## Crystals of space group Pmn2_1 that contain phosphorus, shear modulus, formation energy and Debye temperature

Below are shear modulus, formation energy and Debye temperature of 12 crystals of space group Pmn2_1 that contain phosphorus, calculated with PET-OMat-S using UPET.

| crystal | shear modulus (GPa) | formation energy (eV/atom) | elastic Debye temperature (K) |
|---|---|---|---|
| MnCoP2 | 106 | -0.638 | 599.66 |
| RuAsP | 104 | -0.482 | 498.17 |
| Ta2NbCrP4 | 101 | -0.761 | 458.67 |
| Cr2AsP | 97 | -0.343 | 531.92 |
| Fe3NiP2 | 84 | -0.490 | 509.44 |
| AlGaPN | 61 | -0.461 | 530.61 |
| Ga2AsP | 43 | -0.363 | 361.13 |
| In2AsP | 28 | -0.229 | 260.09 |
| AlTlAsP | 26 | -0.158 | 247.86 |
| ScAlAsP | 24 | -0.748 | 321.11 |
| Ag2As2PBr | 8 | 0.047 | 143.44 |
| K2Na2PCl | 7 | -0.829 | 208.09 |

The highest Debye temperature belongs to MnCoP2 (599.66 K) and the lowest to Ag2As2PBr (143.44 K). A higher shear modulus usually goes with a higher Debye temperature.

One exception is Ta2NbCrP4. Its shear modulus is higher than that of AlGaPN (101 GPa vs 61 GPa), but its Debye temperature is lower (458.67 K vs 530.61 K). RuAsP and Cr2AsP also break the trend: RuAsP has the higher shear modulus (104 GPa against 97 GPa), yet its Debye temperature is lower (498.17 K against 531.92 K).